The table below lists the density and mean nearest-neighbour distance of 9 crystals of two elements, calculated with MACE-MPA-0 in MACE 0.3.16. The mean atomic mass follows from the formula alone and was not calculated.

\begin{tabular}{lrrr}
\hline
crystal & density (g/cm³) & mean atomic mass (u) & mean nearest-neighbour distance (Å) \\
\hline
CuPt (I4\_1/amd) & 15.472 & 129.31 & 2.67 \\
Ta4Nb (I4/m) & 14.812 & 163.34 & 2.86 \\
Pt3Ge2 (Cmcm) & 14.772 & 146.10 & 2.57 \\
Hf3Ta2 (P3m1) & 14.424 & 179.47 & 3.04 \\
VRh3 (Cu3Au type) & 10.718 & 89.92 & 2.70 \\
Ni2H (R-3m) & 8.297 & 39.46 & 1.83 \\
GaTe (I4/mcm) & 5.710 & 98.66 & 2.86 \\
CoCl2 (I-42d) & 2.506 & 43.28 & 2.25 \\
SiO2 (P2\_13) & 2.098 & 20.03 & 1.62 \\
\hline
\end{tabular}

The highest density in the table belongs to CuPt (15.472 g/cm³), and the lowest to SiO2 (2.098 g/cm³). As a rule, though not without exceptions, a higher mean atomic mass goes together with a higher density in this table. Compare Hf3Ta2 with CuPt. The mean atomic mass is 179.47 u for Hf3Ta2 and 129.31 u for CuPt, so it is higher for Hf3Ta2, yet the density of Hf3Ta2, 14.424 g/cm³, is lower than the 15.472 g/cm³ of CuPt. Since density is the mean atomic mass divided by the volume per atom, Hf3Ta2 can be less dense than CuPt while having heavier atoms. This is the case here because each atom of Hf3Ta2 occupies more volume, 20.7 Å³ compared with 13.9 Å³.